# Change in volume per atom and distance to the site's neighbours computed for zinc-doped crystals

The table below lists the change in volume per atom and distance to the site's neighbours of 12 zinc-doped crystals, calculated with PBE in GPAW 26.7.0.

```
crystal      crystal structure                      defect  change in volume (%)  mean distance to neighbours (Å)
CoGe                     P2_13  Zn-doped, cell of 32 atoms                   1.8                            2.698
AlAuO2                P6_3/mmc  Zn-doped, cell of 32 atoms                   1.0                            2.068
LiGa4Ru                 P4/mmm  Zn-doped, cell of 24 atoms                   0.9                            2.647
Al4CuIr                   I422  Zn-doped, cell of 24 atoms                   0.8                            2.644
AlFe                 CsCl type  Zn-doped, cell of 32 atoms                   0.4                            2.464
AlGa4As5                   R3m  Zn-doped, cell of 30 atoms                  −0.3                            2.470
Al3Ga2SbAs4                R3m  Zn-doped, cell of 30 atoms                  −0.4                            2.488
Ga4CdAs4Se                 R3m  Zn-doped, cell of 30 atoms                  −0.5                            2.479
AlGaBAs3                  P3m1  Zn-doped, cell of 36 atoms                  −0.7                            2.401
Ga4InAs5                   R3m  Zn-doped, cell of 30 atoms                  −1.0                            2.484
Ga2Cd                CdI2 type  Zn-doped, cell of 27 atoms                  −1.1                            3.022
GaIn5As6                    Pm  Zn-doped, cell of 24 atoms                  −2.1                            2.497
```

The change in volume per atom and the distance to the site's neighbours appear to be unrelated in this table. Separating the 8 crystals that contain gallium from the others gives mean values of the change in volume per atom of −0.7 % and 1.0 %, respectively. The change in volume per atom is largest for Zn-doped CoGe (1.8 %) and smallest for Zn-doped GaIn5As6 (−2.1 %).